### Films that contain antimony: ionisation energy, minimum direct gap and surface energy

Below are PBEsol results for 8 films that contain antimony. The calculations were run in VASP and give the ionisation energy, minimum direct gap and surface energy of each crystal.

```
crystal	crystal structure	film	ionisation energy (eV)	minimum direct gap (eV)	surface energy (J/m²)
NaSbTeSe(11-20)	R3m	6.3 Å	4.6	0.6	0.49
In3SbPN(11-20)	P3m1	8.1 Å	4.6	0.3	0.31
Sb2O3(001)	Pccn	10.8 Å	5.3	2.0	0.80
Al3Ga2Sb5(100)	C2	19.4 Å	4.6	0.6	0.83
AlInSbAs(11-20)	R3m	4.3 Å	5.2	1.5	0.41
GaSb(11-20)	wurtzite	10.8 Å	4.7	1.0	0.50
Ga2In3Sb2As3(11-20)	R3m	6.5 Å	4.8	0.5	0.52
LiSbBr2F2(100)	Pmn2_1	5.9 Å	6.0	2.3	0.21
```

Crystals with a higher ionisation energy tend to have a larger minimum direct gap. The trend is not strict. An example against the trend is Ga2In3Sb2As3(11-20). Its ionisation energy of 4.8 eV exceeds the 4.6 eV of NaSbTeSe(11-20). Its minimum direct gap of 0.5 eV is nonetheless smaller than that of NaSbTeSe(11-20), which is 0.6 eV. Of all crystals listed, LiSbBr2F2(100) has the largest minimum direct gap (2.3 eV). In3SbPN(11-20) has the smallest minimum direct gap (0.3 eV). Averaged over the 3 crystals that contain gallium, the minimum direct gap is 0.7 eV. Averaged over the rest, it is 1.3 eV.